Computed net spin moment per atom and density for a set of crystals that contain vanadium

This table gives net spin moment per atom and density for 10 crystals that contain vanadium. The values are not measured. They were calculated with PBEsol, using VASP.

| crystal | net moment per atom (μB) | density (g/cm³) |
|---|---|---|
| VSe (Cmcm) | 0.000 | 6.45 |
| EuLuV2Se8 (I-4m2) | 0.521 | 5.44 |
| V2MnCuTe7 (C2) | 0.400 | 6.20 |
| TiVMnFeO6 (R3) | 0.800 | 5.06 |
| TaVSe5 (I4mm) | 0.019 | 4.11 |
| TaVO4 (P-4m2) | 0.332 | 8.35 |
| LuVCd (Fmm2) | 0.000 | 9.17 |
| EuVSO2 (P4/mmm) | 1.447 | 6.43 |
| VCo4Ru5 (P4/mmm) | 0.666 | 10.74 |
| YVO3 (P6_3/mmc) | 0.345 | 5.10 |

Of all crystals in the table, VCo4Ru5 has the highest density and TaVSe5 the lowest. There is no clear trend linking the density to the net spin moment per atom in this set of crystals. The mean density is 5.33 g/cm³ for the 3 crystals that contain selenium and 7.29 g/cm³ for the crystals that do not. The density of VSe is 6.45 g/cm³ and that of EuVSO2 is 6.43 g/cm³, almost the same. Their net spin moments per atom, 0.000 μB and 1.447 μB, differ clearly.